Crystals of space group I4/mmm compared by density, basal-plane product of resistivity and mean free path and basal-plane Drude plasma energy

For 10 crystals of space group I4/mmm, the density, basal-plane product of resistivity and mean free path and basal-plane Drude plasma energy shown below come from calculations with r2SCAN, run in the unnamed code.

| crystal | density (g/cm³) | basal-plane product of resistivity and mean free path (×10⁻¹⁶ Ω m²) | basal-plane Drude plasma energy (eV) |
|---|---|---|---|
| LiCd2P2 | 4.6 | 64.74 | 2.28 |
| Ti2VC3 | 5.2 | 12.04 | 4.43 |
| LaC2 | 5.3 | 14.97 | 5.25 |
| LaO2 | 6.9 | 149.81 | 1.24 |
| ScCu3 | 7.0 | 9.99 | 5.58 |
| NbPd2 | 10.6 | 14.20 | 4.20 |
| TiTa2C3 | 11.4 | 8.78 | 6.86 |
| AgPd3 | 11.5 | 7.72 | 5.26 |
| Ti2Ta3 | 12.1 | 4.54 | 6.50 |
| Ta3W2 | 17.8 | 5.69 | 7.57 |

Ta3W2 tops the list for density with 17.8 g/cm³, while LiCd2P2 comes last with 4.6 g/cm³. Where the basal-plane product of resistivity and mean free path is larger, the density is mostly lower. LaO2 and Ti2VC3 go against this tendency. LaO2 has the larger basal-plane product of resistivity and mean free path (149.81 ×10⁻¹⁶ Ω m² against 12.04 ×10⁻¹⁶ Ω m²), yet its density is higher than that of Ti2VC3: 6.9 g/cm³ compared with 5.2 g/cm³. The 3 crystals that contain tantalum have a mean density of 13.8 g/cm³, the others one of 7.3 g/cm³.